For 10 crystals of three elements, the maximum atomic spin moment and formation energy were calculated with PBE+U, using VASP, and are collected in the following table.

| crystal | structure | max. spin moment of an atom (μB) | formation energy (eV/atom) |
|---|---|---|---|
| GdRu4Sn6 | I-42m | 6.92 | -0.29 |
| EuAl7Cu3 | R-3c | 6.71 | -0.23 |
| VAgF5 | Pnma | 0.99 | -2.55 |
| Mn3SbF12 | Im-3m | 4.46 | -2.80 |
| Mn3PO7 | R3m | 4.03 | -2.13 |
| KV3O8 | P2_1/m | 0.00 | -2.37 |
| FeCo2F9 | P1 | 4.39 | -2.36 |
| GdIn4Rh | Pmma | 6.97 | -0.39 |
| Cs6Fe2O5 | C2/m | 3.65 | -1.43 |
| GdAl7Au3 | R-3c | 6.92 | -0.52 |

The largest maximum atomic spin moment in the table is found for GdIn4Rh (6.97 μB), and the smallest for KV3O8 (0.00 μB). The maximum atomic spin moment and the formation energy broadly rise together: the crystals with a larger maximum atomic spin moment mostly have a higher formation energy. This does not hold for Mn3SbF12 and Cs6Fe2O5. The maximum atomic spin moment of Mn3SbF12 is larger (4.46 μB against 3.65 μB), but its formation energy is lower, at -2.80 eV/atom against -1.43 eV/atom. The mean maximum atomic spin moment is 6.94 μB among the 3 crystals that contain gadolinium and 3.46 μB among the others.